The table below lists linear thermal expansion coefficient at 300 K, mean nearest-neighbour distance and Grüneisen parameter for 13 crystals of space group Cm. All values are calculated, using PET-OMAD-S in UPET 0.3.1.

```
crystal      linear thermal expansion at 300 K (×10⁻⁶/K)  mean nearest-neighbour distance (Å)  Grüneisen parameter at 300 K
Cd3HgS4                                             2.09                                 2.52                         0.241
Cd4Se3S                                             3.22                                 2.58                         0.352
Al3SbAsP                                            3.28                                 2.44                         0.421
Cd4TeSe3                                            4.30                                 2.66                         0.453
Mg3ZnO4                                             3.52                                 1.97                         0.482
In3SbAsP                                            4.75                                 2.61                         0.554
Ga3SbAsP                                            5.76                                 2.42                         0.654
B3SbAsP                                             3.33                                 2.02                         0.663
ZnCdSe2                                             6.56                                 2.49                         0.692
MgZn3Se4                                            7.10                                 2.45                         0.724
ScGaN2                                              5.99                                 1.98                         1.033
Ca2Mg3CdSb4                                        16.45                                 2.91                         1.406
Mg6SbAs3                                           21.75                                 2.68                         1.809
```

Crystals with a larger Grüneisen parameter mostly have a larger linear thermal expansion coefficient at 300 K as well. It's a tendency, not a rule. Compare B3SbAsP with Cd4TeSe3. B3SbAsP has a larger Grüneisen parameter (0.663 against 0.453). Its linear thermal expansion coefficient at 300 K, though, is smaller: 3.33 ×10⁻⁶/K against 4.30 ×10⁻⁶/K.

The mean Grüneisen parameter is 1.105 for the 4 crystals that contain magnesium. For all others it is 0.563. In B3SbAsP 0.663, Al3SbAsP 0.421, Ga3SbAsP 0.654, In3SbAsP 0.554, one element is replaced by the next one down its group. The Grüneisen parameter goes up at some steps and down at others.